I ran LDA calculations in GPAW 26.7.0 for 6 crystals of space group R3m, and the table gives the resulting effective electron masses. The structures were not relaxed in these runs, as that had already been done with rev-vdW-DF2. The mean atomic mass was not a result of the calculations but followed from the formula.

```
crystal   electron mass (mₑ)  mean atomic mass (u)
ScInAsCl               1.149                    68
SrSnS3                 0.249                    61
ZnSnTe2                0.296                   110
ZnSnS2                 0.407                    62
GeSe                   0.463                    76
ZnSnSe2                0.345                    86
```

ScInAsCl had the largest effective electron mass in the table (1.149 mₑ), and SrSnS3 had the smallest effective electron mass (0.249 mₑ). The mean atomic mass did not follow the effective electron mass in any clear way here. Down one group, the effective electron mass decreased at each step, as the series ZnSnS2 0.407 mₑ, ZnSnSe2 0.345 mₑ, ZnSnTe2 0.296 mₑ showed.